**Values of surface energy and maximum atomic spin moment for a set of films with (0001) faces**

All values in the table come from PBE calculations in Quantum ESPRESSO, and they cover the surface energy and maximum atomic spin moment of 10 films with (0001) faces.

| crystal | crystal structure | film | surface energy (J/m²) | max. spin moment of an atom (μB) |
|---|---|---|---|---|
| Mn3Sn(0001) | P6_3/mmc | 8.6 Å | 1.48 | 2.894 |
| Ni(0001) | hcp | 16.3 Å | 1.86 | 0.742 |
| Co(0001) | hcp | 12.1 Å | 2.11 | 1.808 |
| Fe2Ni9Pt(0001) | P-3m1 | 6.2 Å | 2.12 | 3.106 |
| FeCo2(0001) | CdI2 type | 6.2 Å | 2.16 | 2.607 |
| Co2Ru(0001) | CdI2 type | 6.2 Å | 2.38 | 1.675 |
| MnFe2(0001) | CdI2 type | 4.9 Å | 2.49 | 2.768 |
| Fe3Co2(0001) | R-3m | 12.3 Å | 2.59 | 2.644 |
| Co3W(0001) | P6_3/mmc | 8.2 Å | 2.75 | 0.750 |
| Fe4Co(0001) | R-3m | 12.3 Å | 2.79 | 2.819 |

For these crystals, the surface energy does not follow the maximum atomic spin moment in any obvious way. A mean maximum atomic spin moment of 2.789 μB holds for the 5 crystals that contain iron, compared with 1.574 μB for the others.